Table of Young's modulus, mean nearest-neighbour distance and bulk modulus for crystals that contain gallium

For 6 crystals that contain gallium, the Young's modulus, mean nearest-neighbour distance and bulk modulus were calculated with PBE+D3(BJ)-ATM in the unnamed code and collected in the table below.

| crystal | Young's modulus (GPa) | mean nearest-neighbour distance (Å) | bulk modulus (GPa) |
|---|---|---|---|
| Ga2In2AsP3 (Cmm2) | 96 | 2.4397 | 69.51 |
| Sc3GaN4 (P4/mmm) | 361 | 2.1748 | 205.98 |
| AlGaIn2Se6 (P-6m2) | 52 | 2.5744 | 61.69 |
| AlGaIn2O6 (P-6m2) | 212 | 1.9736 | 182.26 |
| AlGaIn2AsP3 (Cm) | 95 | 2.4343 | 71.15 |
| AlGaIn2S6 (P-6m2) | 80 | 2.4360 | 80.66 |

At the two ends of the range of bulk modulus stood Sc3GaN4 with 205.98 GPa and AlGaIn2Se6 with 61.69 GPa. In most pairs of crystals, the one with the higher bulk modulus had the smaller mean nearest-neighbour distance. An example that did not follow was Sc3GaN4 against AlGaIn2O6. The bulk modulus was 205.98 GPa for Sc3GaN4 and 182.26 GPa for AlGaIn2O6, yet the mean nearest-neighbour distance of Sc3GaN4 (2.1748 Å) was larger than that of AlGaIn2O6 (1.9736 Å).